Results for crystals of space group P1: volume per atom and density

The table lists the volume per atom and density of 8 crystals of space group P1, calculated with PBE in VASP. The mean atomic mass in the table is fixed by the formula of each crystal, so no calculation is needed for it.

```
crystal   mean atomic mass (u)  volume per atom (Å³)  density (g/cm³)
Cu2H3                       26                  7.55              5.7
ZrAl3B3N                    27                 12.12              3.7
TlH4                        42                 12.59              5.5
Mg4Cd                       42                 24.40              2.9
MgCd2S3                     58                 25.09              3.8
Zn3BeTe4                    89                 27.93              5.3
W3N2                       116                 12.94             14.9
La6N                       121                 31.95              6.3
```

There is a general trend in the table. When the volume per atom is larger, the mean atomic mass is in most cases higher as well. The trend does not hold for MgCd2S3 and W3N2. Although MgCd2S3 has the larger volume per atom, 25.09 Å³ compared with 12.94 Å³, its mean atomic mass of 58 u is lower than that of W3N2, 116 u. No crystal in the table has a volume per atom above that of La6N, which is 31.95 Å³, and none has one below that of Cu2H3, which is 7.55 Å³.